For 11 crystals that contain mercury, we calculated the elastic constant C13 and mean nearest-neighbour distance with r2SCAN, using VASP 6.6.1. The results are collected in the table below.

| crystal | structure | C13 (GPa) | mean nearest-neighbour distance (Å) |
|---|---|---|---|
| Cd3HgSeS3 | P3m1 | 42.67 | 2.5682 |
| AlCuHg2Se4 | I-4 | 50.48 | 2.4783 |
| Cu2HgBr4 | I-42m | 15.70 | 2.4793 |
| HgCdTe2 | P-4m2 | 34.89 | 2.8417 |
| Hg4TeSe2S | P3m1 | 34.39 | 2.6618 |
| GaHgSbS | R3m | 30.93 | 2.4758 |
| In2HgTe4 | I-42m | 18.82 | 2.8293 |
| GaAgHg2Se4 | I-42m | 47.40 | 2.5182 |
| CdHgS2 | P4/mmm | 64.01 | 2.7462 |
| Cu2HgSiS4 | I-42m | 67.07 | 2.2386 |
| Cu2HgSiTe4 | I-42m | 43.99 | 2.5964 |

We see no clear connection between the elastic constant C13 and the mean nearest-neighbour distance among these crystals. Of all entries, Cu2HgSiS4 has the highest elastic constant C13 (67.07 GPa), while Cu2HgBr4 has the lowest (15.70 GPa).